The table lists density and volume per atom for 8 crystals of space group Cmmm, calculated with PBE in the unnamed plane-wave code. The mean atomic mass is not a calculated result but follows from the formula.

| crystal | mean atomic mass (u) | density (g/cm³) | volume per atom (Å³) |
|---|---|---|---|
| TiMoGe4 | 72 | 7.625 | 15.8 |
| ScAl2N3 | 23 | 2.887 | 13.5 |
| Al2Rh | 52 | 5.121 | 17.0 |
| YGaF4 | 39 | 3.281 | 19.8 |
| Si3GeO8 | 24 | 4.666 | 8.4 |
| MgW | 104 | 10.069 | 17.2 |
| TaBiTe4 | 150 | 7.002 | 35.6 |
| Sb | 122 | 6.647 | 30.4 |

TaBiTe4 shows the largest volume per atom here (35.6 Å³), while Si3GeO8 shows the smallest (8.4 Å³). Broadly, a crystal with a higher mean atomic mass also has a larger volume per atom. One case against the tendency is TiMoGe4 versus YGaF4: mean atomic mass 72 u against 39 u, but volume per atom 15.8 Å³ against 19.8 Å³, so the volume per atom of TiMoGe4 is smaller.